## Table of band gaps, crystals of space group Pnma that contain oxygen

For 14 crystals of space group Pnma that contain oxygen, band gaps were computed. The method was HSEsol, and the program was VASP 6.6.1. The table shows the results. Before these calculations, the structures had been relaxed with PBEsol. The mean atomic mass comes from the formula, not from the calculations.

| crystal | band gap (eV) | mean atomic mass (u) |
|---|---|---|
| LaLuO3 | 6.28 | 72.4 |
| LuYO3 | 6.06 | 62.4 |
| CrPbO4 | 2.83 | 53.9 |
| LaScO3 | 5.84 | 46.4 |
| SrZrO3 | 5.32 | 45.4 |
| LiHgPO4 | 3.17 | 43.2 |
| CdTiO3 | 3.67 | 41.7 |
| YScO3 | 6.31 | 36.4 |
| RbLiO | 3.84 | 36.1 |
| VO2 | 1.50 | 27.6 |
| TiO2 | 4.68 | 26.6 |
| LiNiPO4 | 4.96 | 22.9 |
| LiMnPO4 | 4.62 | 22.4 |
| LiMgPO4 | 7.42 | 18.0 |

Sorting by mean atomic mass gives no clear order in the band gap. LiMgPO4 has the largest band gap in the table, 7.42 eV. The smallest band gap belongs to VO2, with 1.50 eV. For YScO3 and RbLiO, the mean atomic mass is close: 36.4 u and 36.1 u. The band gap, however, is 6.31 eV for YScO3 and 3.84 eV for RbLiO.